# A table of crystals of space group P-3m1: density and volume per atom

Using vdW-DF-C09 in SIESTA, we calculated the density and volume per atom of 12 crystals of space group P-3m1, and the results are collected in the table below. The figure for mean atomic mass is no product of the calculations: the formula fixes it.

```
crystal,density (g/cm³),volume per atom (Å³),mean atomic mass (u)
Sb2Se3,5.77,27.67,96.1
In2Se3,6.01,25.77,93.3
Sc2Ge2Se5,4.95,23.47,70.0
LaAl2Ge2,5.02,22.39,67.6
Ga2Se3,5.64,22.15,75.3
Al2Se3,4.41,21.92,58.2
CaAl2Si2,2.40,20.83,30.0
SrZn2P2,4.61,20.21,56.1
Ca2HN,2.50,15.81,23.8
Hf2CN4,8.28,12.18,60.7
AlWN2,10.65,9.31,59.7
AlMoN2,6.78,9.24,37.7
```

For volume per atom, Sb2Se3 sits at the upper end of the table with 27.67 Å³ and AlMoN2 at the lower end with 9.24 Å³. The volume per atom and the mean atomic mass move together for most of these crystals, a larger volume per atom generally coming with a higher mean atomic mass. One pair that breaks the pattern is CaAl2Si2 and AlWN2. Although CaAl2Si2 has a larger volume per atom (20.83 Å³, compared with 9.31 Å³ for AlWN2), its mean atomic mass is lower (30.0 u, compared with 59.7 u). Moving one element down its group, the volume per atom rises at every step: Al2Se3 21.92 Å³, Ga2Se3 22.15 Å³, In2Se3 25.77 Å³.